**Results for films that contain niobium: mean nearest-neighbour distance and surface energy**

Here are the mean nearest-neighbour distance and surface energy of 18 films that contain niobium. None of these values is taken from experiment: each comes from my own PET-OMat-S calculation in UPET.

| crystal | crystal structure | film | mean nearest-neighbour distance (Å) | surface energy (J/m²) |
|---|---|---|---|---|
| TaNbO5(010) | Cm | 3.9 Å | 1.873 | 0.53 |
| TiNbGe4(110) | F222 | 6.5 Å | 2.560 | 1.29 |
| NbMn(10-10) | R-3m | 5.2 Å | 2.410 | 1.45 |
| TiTa3NbC5(010) | Imm2 | 4.4 Å | 2.151 | 1.51 |
| TaNbP4(010) | Cm | 6.6 Å | 2.400 | 1.67 |
| TiNbCu2(001) | P2/m | 8.8 Å | 2.656 | 1.89 |
| HfNb2CN2(001) | Immm | 4.7 Å | 2.178 | 2.01 |
| TaNbN2(11-20) | P-6m2 | 4.5 Å | 2.045 | 2.18 |
| NbNi3(100) | Pmmn | 8.4 Å | 2.520 | 2.21 |
| TiNbRu2(110) | P4/mmm | 8.6 Å | 2.640 | 2.26 |
| TaNbC2(11-20) | P-6m2 | 4.5 Å | 2.117 | 2.36 |
| NbMo(010) | Cmmm | 9.1 Å | 2.725 | 2.38 |
| TaNbP2(100) | Imm2 | 6.6 Å | 2.475 | 2.53 |
| HfNbCN(11-20) | R3m | 6.4 Å | 2.128 | 2.69 |
| NbW2Mo3(010) | Cmm2 | 4.5 Å | 2.583 | 2.71 |
| Nb2C(11-20) | CdI2 type | 6.3 Å | 2.121 | 2.89 |
| NbWCN(11-20) | P3m1 | 4.4 Å | 2.084 | 3.01 |
| NbWMoC3(010) | Amm2 | 8.9 Å | 2.138 | 3.12 |

- The mean nearest-neighbour distance ranges from 1.873 Å for TaNbO5(010) up to 2.725 Å for NbMo(010).
- In this table I find no clear relation between the surface energy and the mean nearest-neighbour distance.
- The surface energy is nearly the same for TaNbC2(11-20) and NbMo(010) (2.36 J/m² and 2.38 J/m²), yet their mean nearest-neighbour distances differ clearly: 2.117 Å and 2.725 Å.